Calculated volume per atom, refractive index and density for crystals of two elements

Here are 7 crystals of two elements with their volume per atom, refractive index and density. These values come from r2SCAN+D3(BJ) calculations run in the unnamed plane-wave code.

| crystal | volume per atom (Å³) | long-wavelength refractive index | density (g/cm³) |
|---|---|---|---|
| SrCl2 (Pnnm) | 31.8 | 1.60 | 2.758 |
| SrCl2 (fluorite) | 28.0 | 1.67 | 3.129 |
| MgSe (rock salt) | 20.1 | 2.40 | 4.274 |
| ZnS (P6_3mc) | 19.3 | 2.33 | 4.197 |
| SiO2 (C222_1) | 14.4 | 1.48 | 2.316 |
| SnO2 (rutile) | 12.0 | 2.02 | 6.949 |
| TeO3 (R-3c) | 11.4 | 2.12 | 6.404 |

The refractive index ranges from 1.48 for SiO2 up to 2.40 for MgSe. Looking down the columns, crystals with a higher refractive index usually also show a higher density. MgSe and SnO2 go against the trend. The refractive index is higher for MgSe (2.40 versus 2.02), but the density of MgSe (4.274 g/cm³) is lower than that of SnO2 (6.949 g/cm³).